Computed elastic constant C13 and minimum direct gap of crystals of space group I-4m2

Calculations with PBE, run in VASP 6.6.1, gave the elastic constant C13 and minimum direct gap of 20 crystals of space group I-4m2, which are listed in the table.

```
crystal	C13 (GPa)	minimum direct gap (eV)
AlB2N3	163.2	3.6
AlGa2N3	136.8	2.2
Hf2SiSnO8	134.0	3.3
Zr2SiSnO8	131.5	3.4
ZrGeO4	126.1	3.1
LaTaGe2O8	113.0	3.0
LaTi2TaO8	111.2	2.6
LuYV2O8	85.1	2.8
Al3P2N	79.4	0.8
Al4GaP5	59.5	1.7
Al3AsP2	56.9	1.9
GaIn2P3	48.0	0.6
Zn4BeSe5	47.5	1.5
Al3SbAs2	43.9	1.1
Mg5Se3S2	42.7	2.7
Al2GaSbAs2	41.5	0.7
Cd3TeS2	40.4	0.5
Mg3Te2S	34.1	2.0
Al3BiSb2	33.2	0.6
Mg2HgTe2Se	31.6	0.7
```

- On the whole, the minimum direct gap was larger where the elastic constant C13 was higher, although the tendency was not strict.
- Against this tendency, Al3P2N had a higher elastic constant C13 than Mg5Se3S2 (79.4 GPa against 42.7 GPa) but a minimum direct gap that was smaller (0.8 eV against 2.7 eV).
- Averaged over the 3 crystals that contain nitrogen, the elastic constant C13 was 126.5 GPa. For the other crystals, the mean was 69.4 GPa.
- In this set, the elastic constant C13 was highest for AlB2N3, with 163.2 GPa, and lowest for Mg2HgTe2Se, with 31.6 GPa.

These calculations did not show whether all of these crystals can be made, and some of them exist only on paper.